Films that contain gallium and their calculated surface energy, mean nearest-neighbour distance, work function and density of states near the Fermi level

Here we collect 9 films that contain gallium together with their surface energy, mean nearest-neighbour distance, work function and density of states near the Fermi level. Every value was calculated with PBE, using GPAW 26.7.0.

<table>
<tr><th>crystal</th><th>crystal structure</th><th>film</th><th>surface energy (J/m²)</th><th>mean nearest-neighbour distance (Å)</th><th>work function (eV)</th><th>DOS within 0.2 eV of the Fermi level (states/eV per atom)</th></tr>
<tr><td>Ga3Co(100)</td><td>P4_2/mnm</td><td>12.5 Å</td><td>1.459</td><td>2.38</td><td>4.475</td><td>0.539</td></tr>
<tr><td>Ga2NiSe4(101)</td><td>I-42m</td><td>14.8 Å</td><td>0.380</td><td>2.38</td><td>5.389</td><td>0.465</td></tr>
<tr><td>GaCo(110)</td><td>CsCl type</td><td>10.2 Å</td><td>1.409</td><td>2.46</td><td>4.816</td><td>0.670</td></tr>
<tr><td>Ti2GaAs3(11-20)</td><td>P-6m2</td><td>3.6 Å</td><td>0.693</td><td>2.55</td><td>4.943</td><td>1.033</td></tr>
<tr><td>ZrGa3(100)</td><td>I4/mmm</td><td>3.9 Å</td><td>1.409</td><td>2.67</td><td>3.871</td><td>0.729</td></tr>
<tr><td>LuGa3(111)</td><td>Cu3Au type</td><td>4.9 Å</td><td>0.952</td><td>2.72</td><td>3.514</td><td>0.573</td></tr>
<tr><td>Ti2AlGa(110)</td><td>Pmmm</td><td>6.9 Å</td><td>1.604</td><td>2.77</td><td>4.287</td><td>1.182</td></tr>
<tr><td>CaGa2(11-20)</td><td>P6/mmm</td><td>10.8 Å</td><td>0.968</td><td>2.79</td><td>3.966</td><td>0.813</td></tr>
<tr><td>SrGa2In2(010)</td><td>Imm2</td><td>7.3 Å</td><td>0.489</td><td>2.90</td><td>3.795</td><td>0.578</td></tr>
</table>

In most of the table, the mean nearest-neighbour distance falls as the work function rises, so that a larger work function tends to come with a smaller mean nearest-neighbour distance. Ti2GaAs3(11-20) and Ga3Co(100) go against the tendency. Although the work function of Ti2GaAs3(11-20) is larger (4.943 eV versus 4.475 eV), its mean nearest-neighbour distance is larger than that of Ga3Co(100) (2.55 Å versus 2.38 Å). The work function ranges from 3.514 eV for LuGa3(111) up to 5.389 eV for Ga2NiSe4(101).